# Table of isotopically pure lattice thermal conductivity at 300 K and elastic constant C44, crystals of space group P4/nmm

For 8 crystals of space group P4/nmm, isotopically pure lattice thermal conductivity at 300 K and elastic constant C44 were computed. The method was PBEsol, and the program was GPAW. The table shows the results.

```json
[
  {"crystal": "CaClF", "lattice thermal conductivity at 300 K, single isotopes (W/(m K))": 3.4, "C44 (GPa)": 34},
  {"crystal": "KCdP", "lattice thermal conductivity at 300 K, single isotopes (W/(m K))": 2.7, "C44 (GPa)": 15},
  {"crystal": "NaLiTe", "lattice thermal conductivity at 300 K, single isotopes (W/(m K))": 2.5, "C44 (GPa)": 14},
  {"crystal": "CsCdP", "lattice thermal conductivity at 300 K, single isotopes (W/(m K))": 2.4, "C44 (GPa)": 13},
  {"crystal": "KNaTe", "lattice thermal conductivity at 300 K, single isotopes (W/(m K))": 1.5, "C44 (GPa)": 9},
  {"crystal": "CsLiSe", "lattice thermal conductivity at 300 K, single isotopes (W/(m K))": 1.3, "C44 (GPa)": 11},
  {"crystal": "CsLiTe", "lattice thermal conductivity at 300 K, single isotopes (W/(m K))": 1.2, "C44 (GPa)": 7},
  {"crystal": "CsKS", "lattice thermal conductivity at 300 K, single isotopes (W/(m K))": 0.7, "C44 (GPa)": 6}
]
```

Crystals with a higher isotopically pure lattice thermal conductivity at 300 K mostly have a higher elastic constant C44 as well. KNaTe and CsLiSe break the trend. The isotopically pure lattice thermal conductivity at 300 K is higher for KNaTe (1.5 W/(m K)) than for CsLiSe (1.3 W/(m K)). The elastic constant C44 is lower for KNaTe (9 GPa) than for CsLiSe (11 GPa).

The isotopically pure lattice thermal conductivity at 300 K is highest for CaClF (3.4 W/(m K)) and lowest for CsKS (0.7 W/(m K)). The crystals that contain caesium number 4. Their isotopically pure lattice thermal conductivity at 300 K is 1.4 W/(m K) on average, against 2.5 W/(m K) for the others.